For 8 crystals of space group R3m, the elastic constant C13, elastic constant C33, Debye temperature and shear modulus were calculated with PET-MAD-S 1.6 using UPET, and the results are collected in the table below.

| crystal | C13 (GPa) | C33 (GPa) | elastic Debye temperature (K) | shear modulus (GPa) |
|---|---|---|---|---|
| NaAgBrCl | 28 | 47.88 | 190.51 | 12 |
| ZnHgSeS | 39 | 103.61 | 204.88 | 20 |
| Ga3In2Sb4P | 28 | 100.68 | 232.49 | 25 |
| Y2ClF | 31 | 82.93 | 293.98 | 26 |
| Al3B2Sb3As2 | 38 | 170.01 | 348.18 | 40 |
| BaHfNCl | 17 | 114.40 | 289.81 | 43 |
| TiWSiC | 157 | 367.90 | 469.85 | 96 |
| HfNb2V2N5 | 207 | 391.45 | 524.86 | 102 |

At the top of the range for elastic constant C13 is HfNb2V2N5, with 207 GPa. At the bottom is BaHfNCl, with 17 GPa. Crystals with a higher elastic constant C13 tend to have a higher elastic constant C33 as well, although the trend is not perfect. The trend does not hold everywhere. Compare Y2ClF and BaHfNCl, with an elastic constant C13 of 31 GPa and 17 GPa respectively. Although Y2ClF has the higher elastic constant C13, its elastic constant C33 of 82.93 GPa is lower than the 114.40 GPa found for BaHfNCl.